# Lattice parameter a and density in crystals with the bcc structure

The table lists the lattice parameter a and density of 11 crystals with the bcc structure, all calculated with RPBE in VASP 6.6.1.

\begin{tabular}{lrr}
\hline
crystal & a (Å) & density (g/cm³) \\
\hline
Cs & 6.39 & 1.69 \\
Mg & 3.61 & 1.72 \\
Y & 4.10 & 4.29 \\
Ge & 3.41 & 6.08 \\
Se & 3.47 & 6.27 \\
Cu & 2.92 & 8.44 \\
Hg & 3.93 & 11.00 \\
Hf & 3.58 & 12.93 \\
Ta & 3.34 & 16.11 \\
Au & 3.33 & 17.67 \\
Os & 3.10 & 21.16 \\
\hline
\end{tabular}

The lattice parameter a is largest for Cs and smallest for Cu: 6.39 Å against 2.92 Å. The density and the lattice parameter a mostly move in opposite directions in this table.

The tendency fails for Hg against Ge: the density of Hg is higher (11.00 g/cm³ versus 6.08 g/cm³), and still its lattice parameter a is larger (3.93 Å versus 3.41 Å). With a density of 1.69 g/cm³ for Cs and 1.72 g/cm³ for Mg, the two are close. Their lattice parameter a is not: 6.39 Å and 3.61 Å.